Crystals that contain silver, with computed Fermi velocity and formation energy

Calculations with PBEsol in VASP were carried out for 10 crystals that contain silver, and the resulting Fermi velocity and formation energy are tabulated below. Unlike the other columns, the mean atomic mass is obtained from the formula alone and was not calculated.

```
crystal  structure  mean Fermi velocity (×10⁵ m/s)  mean atomic mass (u)  formation energy (eV/atom)
AgW2          Fmmm                            5.17                 158.5                        0.41
AgAu2Ge      P-6m2                            8.27                 143.6                        0.12
Ag3Au       P4/mmm                           11.62                 130.1                       −0.03
AgSn3       I4/mmm                           10.21                 116.0                        0.06
InAg2Ge    Heusler                            9.39                 100.8                        0.14
NbAg       WC type                            5.52                 100.4                        0.25
GaAgSn        I4mm                           10.70                  98.8                        0.04
Nb3Ag         Cmmm                            4.50                  96.6                        0.05
AlNiAg         R3m                            5.23                  64.5                       −0.11
TiAgS2       P-3m1                            3.36                  55.0                       −0.92
```

A tendency can be seen in the table: where the formation energy is higher, the mean atomic mass is usually higher too. Exceptions do occur. For NbAg, a formation energy of 0.25 eV/atom is found together with a mean atomic mass of 100.4 u, and for Ag3Au, a formation energy of −0.03 eV/atom together with a mean atomic mass of 130.1 u. Thus NbAg has the higher formation energy, but its mean atomic mass is lower.